For 10 crystals that contain sodium we calculated the density and volume per atom with PET-OMat-S in UPET, and the table collects the results. The column with the mean atomic mass needs no calculation at all. You can read it off the formula.

```
crystal,mean atomic mass (u),density (g/cm³),volume per atom (Å³)
Na2In3SnPb2 (Pmmm),115,6.91,27.738
NaLi3ScNbN4 (Pm),24,3.45,11.457
Na3SbSeS3 (R3m),46,3.06,24.826
Na3In2Cl5 (C2/m),48,2.90,27.263
Na4SiGeO6 (Cm),24,2.88,13.862
NaCuCl2 (P3m1),39,2.72,24.052
Na2Ca2SbAs (P4mm),54,2.72,32.901
K2NaSbCl6 (Fm-3m),44,2.31,31.312
Na2LiScCl6 (Fm-3m),31,2.08,24.785
K3Na3Li6As4 (Cm),33,1.99,27.494
```

The volume per atom spans from 11.457 Å³ for NaLi3ScNbN4 up to 32.901 Å³ for Na2Ca2SbAs. As a rough pattern, crystals with a larger volume per atom also tend to have a higher mean atomic mass, though not every pair follows it.

One pair that breaks the pattern is K2NaSbCl6 and Na3In2Cl5. The volume per atom of K2NaSbCl6 is 31.312 Å³ and that of Na3In2Cl5 is 27.263 Å³, yet the mean atomic mass of K2NaSbCl6, 44 u, is lower than the 48 u of Na3In2Cl5. A quick split helps here: the 3 crystals that contain antimony come to 29.680 Å³ in mean volume per atom, the others to 22.379 Å³. Na2In3SnPb2 (27.738 Å³) and Na3In2Cl5 (27.263 Å³) are close in volume per atom. In mean atomic mass they are clearly apart, at 115 u and 48 u.